Change in volume per atom and distance to the site's neighbours of point defects in crystals that contain nitrogen

The change in volume per atom and distance to the site's neighbours listed here for 11 point defects in crystals that contain nitrogen are calculated values. We obtained them with SevenNet-0+D3(BJ) in SevenNet.

| crystal | crystal structure | defect | change in volume (%) | mean distance to neighbours (Å) |
|---|---|---|---|---|
| AlGa2N3 | P3m1 | 16.7% C | 1.172 | 1.984 |
| Sn3N4 | P31c | Ce-doped, cell of 28 atoms | 1.618 | 2.194 |
| Ge3N4 | P6_3/m | Sb-doped, cell of 28 atoms | 2.433 | 2.014 |
| Si2GeN4 | Cc | In-doped, cell of 28 atoms | 3.714 | 2.089 |
| ScIn3N4 | Pm-3m | Zr-doped, cell of 32 atoms | 0.675 | 2.288 |
| ScAl2In2N5 | R3m | 25% Cd | 4.670 | 2.190 |
| Ba2H3NO6 | P-62m | Na-doped, cell of 24 atoms | -4.641 | 2.819 |
| Sc2InN3 | P-3m1 | Al-doped, cell of 36 atoms | -1.960 | 2.149 |
| Al2Ga3InN6 | Cm | P-doped, cell of 24 atoms | 5.330 | 2.319 |
| Al2InN3 | P3m1 | 25% Sn | 0.082 | 2.073 |
| Y2Sc3AlN6 | P3m1 | 25% Ba | 3.521 | 2.705 |

Of the crystals listed, Na-doped Ba2H3NO6 has the largest distance to the site's neighbours (2.819 Å) and AlGa2N3 with 16.7% C the smallest (1.984 Å). We see no clear connection between the change in volume per atom and the distance to the site's neighbours of these crystals.